## Ionisation energy and minimum direct gap across films that contain arsenic

The numbers below are calculated, not measured. They give ionisation energy and minimum direct gap for 10 films that contain arsenic, from LDA runs in VASP 6.6.1. I didn't relax the structures with the method used here. They had been relaxed with r2SCAN beforehand.

| crystal | crystal structure | film | ionisation energy (eV) | minimum direct gap (eV) |
|---|---|---|---|---|
| Al2GaAs3(11-20) | P3m1 | 8.0 Å | 5.434 | 1.4 |
| AlGa4As5(11-20) | R3m | 8.1 Å | 5.242 | 1.3 |
| In2CuAsSe2(100) | I-4m2 | 4.2 Å | 5.026 | 0.5 |
| In3AsP2(010) | Imm2 | 18.9 Å | 5.190 | 0.5 |
| Al3BiSbAs(11-20) | P3m1 | 8.6 Å | 4.968 | 1.0 |
| GaInAs2(11-20) | R3m | 4.2 Å | 5.404 | 1.7 |
| In2AsP(11-20) | R3m | 8.5 Å | 5.253 | 0.9 |
| ZnSnAsP(010) | Cc | 12.2 Å | 5.176 | 0.7 |
| AlGa2As3(010) | Imm2 | 18.1 Å | 5.266 | 1.1 |
| GaAs(001) | Pa-3 | 3.5 Å | 5.687 | 1.8 |

The 5 crystals that contain gallium have a mean minimum direct gap of 1.5 eV. The others average 0.7 eV. If you sort by ionisation energy, the minimum direct gap mostly rises along with it. A higher ionisation energy tends to mean a larger minimum direct gap. Al3BiSbAs(11-20) and In3AsP2(010) are a counterexample. With 5.190 eV against 4.968 eV, In3AsP2(010) has the higher ionisation energy. But its minimum direct gap is smaller: 0.5 eV, against 1.0 eV for Al3BiSbAs(11-20).